The table lists the density and mean nearest-neighbour distance of 10 crystals that contain carbon, calculated with PBEsol in GPAW 26.7.0.

| crystal | structure | density (g/cm³) | mean nearest-neighbour distance (Å) |
|---|---|---|---|
| Hf5NbC2N4 | P-3m1 | 12.8 | 2.2477 |
| Ni3C | Pnma | 8.7 | 1.9196 |
| KC | zinc blende | 1.3 | 2.7655 |
| Ta5NbC6 | C2/m | 13.5 | 2.2123 |
| NbVC | P2_1/m | 7.0 | 2.0751 |
| MgInB2C2 | Pmm2 | 4.4 | 1.9067 |
| Ni6BC2 | P-62m | 8.4 | 1.9882 |
| Sr3Zr3In2C2 | P-4m2 | 5.7 | 2.5654 |
| GeC | Pnnm | 5.7 | 1.7712 |
| Ta3NbC4 | C2/m | 12.9 | 2.2177 |

Ta5NbC6 shows the highest density, 13.5 g/cm³. At the other end, KC has the lowest density, 1.3 g/cm³. For these crystals, knowing the mean nearest-neighbour distance says little about the density. For the 4 crystals that contain niobium, the mean density is 11.6 g/cm³. The remaining crystals average 5.7 g/cm³.